Calculated values only: minimum direct gaps of 9 crystals that contain arsenic, obtained with VASP at the HSE06 level. Structures used here were first relaxed at the PBEsol level. Mean atomic masses come from the formulas, not from the calculations.

```
crystal    structure  mean atomic mass (u)  minimum direct gap (eV)
SiGeAs2O          Cc                 53.31                      1.7
Na3As2PI2       Fmm2                 62.95                      1.8
Al5Sb3As2      I-4m2                 65.00                      1.5
AlInSbAs        Pmm2                 84.62                      0.9
Al3BiAs2        Imm2                 73.30                      1.3
SnAsO3         Fm-3m                 48.33                      1.9
In2AsP            Cm                 83.88                      0.9
CaMnAsF       P4/nmm                 47.23                      1.8
GaAl3As4       P-43m                 56.29                      2.1
```

A larger minimum direct gap tends to come with a lower mean atomic mass in this set. Compare GaAl3As4 with CaMnAsF. The minimum direct gap of GaAl3As4 is 2.1 eV, that of CaMnAsF 1.8 eV, and yet the mean atomic mass of GaAl3As4 (56.29 u) is higher than that of CaMnAsF (47.23 u).